Listed here are 12 crystals that contain cadmium with their minimum direct gaps. The values were calculated with r2SCAN, using GPAW. The mean atomic mass is not a calculated result but follows directly from the formula.

```json
[
  {"crystal": "Cd4Te3Se (Pmm2)", "minimum direct gap (eV)": 0.970, "mean atomic mass (u)": 114},
  {"crystal": "Zn3Cd3Te5Se (P3m1)", "minimum direct gap (eV)": 0.751, "mean atomic mass (u)": 104},
  {"crystal": "MgCd2Te2Se (Cm)", "minimum direct gap (eV)": 1.544, "mean atomic mass (u)": 97},
  {"crystal": "Cd2HgS3 (I-4m2)", "minimum direct gap (eV)": 0.912, "mean atomic mass (u)": 87},
  {"crystal": "ZnCdSe2 (Pmc2_1)", "minimum direct gap (eV)": 1.342, "mean atomic mass (u)": 84},
  {"crystal": "Tl2CdSe2O6 (R-3m)", "minimum direct gap (eV)": 3.469, "mean atomic mass (u)": 70},
  {"crystal": "HfCdO3 (C2/m)", "minimum direct gap (eV)": 3.474, "mean atomic mass (u)": 68},
  {"crystal": "MgCd5S6 (P31m)", "minimum direct gap (eV)": 1.949, "mean atomic mass (u)": 65},
  {"crystal": "CdCu2SiSeS3 (Cm)", "minimum direct gap (eV)": 1.224, "mean atomic mass (u)": 55},
  {"crystal": "ZnCdO2 (I4_1/amd)", "minimum direct gap (eV)": 1.782, "mean atomic mass (u)": 52},
  {"crystal": "RbCdF3 (cubic perovskite)", "minimum direct gap (eV)": 5.613, "mean atomic mass (u)": 51},
  {"crystal": "CdH2 (rutile)", "minimum direct gap (eV)": 2.250, "mean atomic mass (u)": 38}
]
```

In this table the largest minimum direct gap belongs to RbCdF3 (5.613 eV) and the smallest to Zn3Cd3Te5Se (0.751 eV). A higher mean atomic mass generally goes with a smaller minimum direct gap in this table, with some exceptions. One exception is Tl2CdSe2O6: its mean atomic mass of 70 u is higher than the 55 u of CdCu2SiSeS3, but its minimum direct gap, 3.469 eV, is larger than that of CdCu2SiSeS3, 1.224 eV. HfCdO3 and ZnCdO2 also depart from the tendency: HfCdO3 has the higher mean atomic mass (68 u against 52 u), yet its minimum direct gap of 3.474 eV is larger than the 1.782 eV of ZnCdO2. Among the entries, 3 crystals contain tellurium. Their mean minimum direct gap is 1.088 eV, while that of the others is 2.446 eV.